### Data set: films with (11-20) faces and their band gap and ionisation energy

The band gap and ionisation energy of 13 films with (11-20) faces are given below. These values come from calculations with revTPSS in VASP. The geometries used here come from an earlier relaxation with r2SCAN.

```
crystal           crystal structure    film  band gap (eV)  ionisation energy (eV)
MgScGaO4(11-20)                 R3m   6.6 Å            3.4                     5.8
MgSe(11-20)                wurtzite  10.6 Å            3.2                     6.3
AgHF2(11-20)                   R-3m   3.7 Å            2.7                     6.3
Al4SbAsP2(11-20)                R3m   4.1 Å            2.1                     5.7
AlP(11-20)                 wurtzite  15.4 Å            1.9                     5.7
MgHgTe2(11-20)                  R3m   9.2 Å            1.5                     5.4
AlInSbP(11-20)                  R3m   8.5 Å            1.2                     5.1
InSb(11-20)                wurtzite   9.2 Å            1.1                     4.8
Sn3Te2Se(11-20)               P-3m1   4.4 Å            1.1                     4.7
Al3In2P5(11-20)                 R3m   6.0 Å            0.7                     5.5
B3SbAs2(11-20)                 P3m1   7.0 Å            0.4                     5.0
LiBC(11-20)                P6_3/mmc   4.1 Å            0.4                     3.8
Al5SbAs3P(11-20)                R3m   6.1 Å            0.2                     5.2
```

The ionisation energy and the band gap go roughly hand in hand here. A higher ionisation energy generally comes with a larger band gap. An example against the trend is Al5SbAs3P(11-20) compared with Sn3Te2Se(11-20). With 5.2 eV against 4.7 eV, Al5SbAs3P(11-20) has the higher ionisation energy. Its band gap, however, is smaller: 0.2 eV against 1.1 eV.